Crystals of two elements and their calculated density of states at the Fermi level and Fermi velocity

The table summarizes the density of states at the Fermi level and Fermi velocity computed for 7 crystals of two elements, using the revTPSS method as implemented in VASP 6.6.1. Structural relaxation was performed separately, using PBEsol, before the properties were computed. The values of the mean atomic mass are derived from the composition alone and are not results of the calculations.

```
crystal  structure  mean atomic mass (u)  DOS at the Fermi level (states/eV per atom)  mean Fermi velocity (×10⁵ m/s)
VCr2     CdI2 type                  51.6                                          1.0                             3.7
CuO      rock salt                  39.8                                          0.7                             4.8
YMg2        P6/mmm                  45.8                                          0.7                             4.5
FeO      rock salt                  35.9                                          0.6                             3.3
YGe2        P6/mmm                  78.1                                          0.5                             7.3
YGa2        P6/mmm                  76.1                                          0.4                             6.5
NiO      rock salt                  37.3                                          0.3                             2.4
```

The upper end of the Fermi velocity range is occupied by YGe2 (7.3 ×10⁵ m/s) and the lower end by NiO (2.4 ×10⁵ m/s). A higher Fermi velocity is generally accompanied by a higher mean atomic mass, although the trend is not strict. One counterexample is found in CuO, whose Fermi velocity is higher than that of VCr2 (4.8 ×10⁵ m/s against 3.7 ×10⁵ m/s) while its mean atomic mass is lower (39.8 u against 51.6 u). The 3 crystals that contain yttrium show a mean Fermi velocity of 6.1 ×10⁵ m/s, compared with 3.5 ×10⁵ m/s for the remaining ones.